# Sheets that contain oxygen: mean nearest-neighbour distance, band gap, electron affinity and layer spacing

In this exercise we look at 13 sheets that contain oxygen. Their mean nearest-neighbour distance, band gap, electron affinity and layer spacing were calculated with r2SCAN+rVV10, using the unnamed code, and are listed in the table.

| crystal | form | mean nearest-neighbour distance (Å) | band gap (eV) | electron affinity (eV) | layer spacing (Å) |
|---|---|---|---|---|---|
| NiO2 | 3 layers | 1.86 | 1.39 | 7.11 | 4.3597 |
| V2O5 | 2 layers | 1.68 | 2.27 | 6.88 | 4.3490 |
| MgMn2O8 | 2 layers | 1.63 | 1.92 | 6.81 | 5.6017 |
| MoO3 | 2 layers | 1.75 | 2.25 | 6.60 | 6.9311 |
| HgSO4 | 2 layers | 1.60 | 2.41 | 4.95 | 4.7584 |
| CoMoTeO6 | 2 layers | 1.85 | 1.57 | 4.93 | 8.7646 |
| ZnMoO4 | 2 layers | 1.83 | 3.09 | 4.91 | 6.1682 |
| CrClO | 3 layers | 2.09 | 1.58 | 4.81 | 7.7043 |
| NbI2O | 3 layers | 2.34 | 1.08 | 4.41 | 7.4229 |
| ZnWO4 | 2 layers | 1.84 | 3.70 | 4.20 | 6.2196 |
| SnO | 5 layers | 2.22 | 0.20 | 4.05 | 4.7803 |
| Tl2O | 4 layers | 2.52 | 0.97 | 3.96 | 6.3797 |
| PbSeO3 | 3 layers | 1.84 | 3.54 | 2.45 | 4.1947 |

In most cases, a crystal with a larger mean nearest-neighbour distance has a smaller band gap. ZnWO4 goes against this tendency. Its mean nearest-neighbour distance is larger than that of MgMn2O8 (1.84 Å against 1.63 Å), yet its band gap, 3.70 eV, is larger than the 1.92 eV of MgMn2O8. Similar mean nearest-neighbour distance does not mean similar band gap. For CoMoTeO6 and PbSeO3 the mean nearest-neighbour distance is 1.85 Å and 1.84 Å, the band gap 1.57 eV and 3.54 eV. Looking at the band gap column, the largest value belongs to ZnWO4 (3.70 eV) and the smallest to SnO (0.20 eV).